**Sheets that contain tellurium: electron affinity, minimum direct gap and ionisation energy**

Calculated here with PBEsol+D3 in SIESTA: electron affinity, minimum direct gap and ionisation energy of 9 sheets that contain tellurium, one row per crystal. Structures were relaxed beforehand with PBE+D3(BJ).

| crystal | form | electron affinity (eV) | minimum direct gap (eV) | ionisation energy (eV) |
|---|---|---|---|---|
| As2Te3 | 3 layers | 4.241 | 0.55 | 4.777 |
| BiSb5Te6Se3 | 2 layers | 4.398 | 0.48 | 4.817 |
| BiSbTe3 | 2 layers | 4.358 | 0.51 | 4.834 |
| In2Te5 | 2 layers | 4.021 | 1.06 | 4.875 |
| BiSb3Te4Se2 | 2 layers | 4.458 | 0.48 | 4.882 |
| BiSb3Te6 | single layer | 4.217 | 0.96 | 5.046 |
| Bi2Sb2Te3Se3 | 2 layers | 4.685 | 0.41 | 5.057 |
| GaTe | single layer | 3.701 | 1.91 | 5.298 |
| BiSbTeSe2 | 3 layers | 4.895 | 0.44 | 5.336 |

Looking down the minimum direct gap column, the values run from 0.41 eV for Bi2Sb2Te3Se3 to 1.91 eV for GaTe. Crystals with a larger minimum direct gap tend to have a smaller electron affinity, though not in every case. Not every pair follows the tendency. The minimum direct gap of BiSbTeSe2 is larger than that of Bi2Sb2Te3Se3 (0.44 eV versus 0.41 eV), while its electron affinity of 4.895 eV is larger than the 4.685 eV of Bi2Sb2Te3Se3. Averaged over the 6 crystals that contain antimony, the minimum direct gap is 0.55 eV. The remaining crystals average 1.17 eV.